We calculated the formation energy, volume per atom and minimum direct gap for 9 crystals that contain phosphorus with PBE in GPAW, and the results are listed below. Unlike the other columns, the mean atomic mass is not calculated from the crystal structure but from the formula alone.

```
crystal            formation energy (eV/atom)  volume per atom (Å³)  minimum direct gap (eV)  mean atomic mass (u)
NaPS3 (C2/m)                            -0.59                  25.2                     2.10                 30.03
Mg3P2 (Ia-3)                            -0.70                  21.9                     1.61                 26.97
Sr2CdP2 (Ibam)                          -0.86                  27.6                     1.04                 69.92
Mg2ZnAsP (P3m1)                         -0.51                  19.5                     0.97                 43.98
Ba3ZnP2O (P4/mmm)                       -1.24                  31.8                     0.60                 79.33
Y2CdP2Br2 (R3m)                         -1.20                  29.9                     0.53                 73.14
K5Sr2P3 (Fmmm)                          -0.51                  34.3                     0.44                 46.37
NaSrIn3P4 (P-43m)                       -0.32                  28.3                     0.27                 64.33
K6AsP (P-6m2)                           -0.28                  37.0                     0.25                 42.56
```

The volume per atom and the minimum direct gap tend to move in opposite directions: where the volume per atom is larger, the minimum direct gap is mostly smaller. Here is one case that does not fit: the volume per atom is 25.2 Å³ for NaPS3 and 19.5 Å³ for Mg2ZnAsP, while the minimum direct gap is 2.10 eV for NaPS3 and 0.97 eV for Mg2ZnAsP, so NaPS3 has the larger minimum direct gap of the two. Here is one more case that breaks the pattern. The volume per atom is larger for Ba3ZnP2O (31.8 Å³) than for NaSrIn3P4 (28.3 Å³), yet the minimum direct gap of Ba3ZnP2O, 0.60 eV, is larger than the 0.27 eV found for NaSrIn3P4. Of all the crystals in the table, K6AsP has the largest volume per atom, 37.0 Å³, and Mg2ZnAsP has the smallest, 19.5 Å³.

With PBE, calculated volumes are usually slightly too large, so the densities come out slightly too low.